Results for crystals of space group P6_3/mmc: Fermi velocity and mean nearest-neighbour distance

We calculated the Fermi velocity and mean nearest-neighbour distance of 8 crystals of space group P6_3/mmc with LDA, using CP2K, and the results are given below.

| crystal | mean Fermi velocity (×10⁵ m/s) | mean nearest-neighbour distance (Å) |
|---|---|---|
| Ag | 13.8 | 2.847 |
| Cu | 10.1 | 2.498 |
| NiSi | 7.0 | 2.210 |
| SbTe | 5.3 | 3.030 |
| BiI | 5.1 | 3.141 |
| CoSi | 3.5 | 2.203 |
| HgSe | 3.4 | 2.636 |
| CoGe | 3.3 | 2.270 |

At the top of the range in mean nearest-neighbour distance stood BiI with 3.141 Å, and at the bottom CoSi with 2.203 Å. Across the table, the mean nearest-neighbour distance gave no clear indication of the Fermi velocity.